## The formation energy and minimum optical phonon frequency of crystals that contain aluminium from calculation

The table lists the formation energy and minimum optical phonon frequency of 10 crystals that contain aluminium, calculated with PET-MAD-S 1.6 in UPET. The column for mean atomic mass followed from the composition alone and did not depend on the calculations.

| crystal | mean atomic mass (u) | formation energy (eV/atom) | min. optical phonon at Γ (cm⁻¹) |
|---|---|---|---|
| AlGaIn2Sb4 (Cm) | 102 | −0.230 | 31.6 |
| Al2InSbN4 (Pm) | 43 | −0.560 | 99.3 |
| Al4SbAsP2 (Pmm2) | 46 | −0.536 | 74.0 |
| AlPt2Ir2As (P4mm) | 146 | −0.276 | −26.5 |
| ScAlP2 (P3m1) | 33 | −0.881 | 75.5 |
| AlGaSbP (P3m1) | 62 | −0.298 | 61.4 |
| Al4Sb2PN (R3m) | 50 | −0.252 | 24.2 |
| Al4Br7 (R-3m) | 61 | −0.864 | −47.7 |
| Na2AlBC2 (P-6m2) | 18 | 0.248 | 109.2 |
| AlB3As2P2 (R3m) | 34 | −0.162 | 79.5 |

The extremes of the minimum optical phonon frequency were 109.2 cm⁻¹ for Na2AlBC2 and −47.7 cm⁻¹ for Al4Br7. Crystals with a higher minimum optical phonon frequency mostly showed a lower mean atomic mass. Against this tendency, the minimum optical phonon frequency of AlGaIn2Sb4 (31.6 cm⁻¹) exceeded that of Al4Br7 (−47.7 cm⁻¹), while the mean atomic mass of AlGaIn2Sb4, at 102 u, was higher than that of Al4Br7, at 61 u.

Where a negative frequency appeared in the table, it represented an imaginary mode, and the corresponding structure was therefore taken as not stable in this form. Whether every crystal considered here can be synthesised was not addressed by these calculations, and some of them are known only in theory.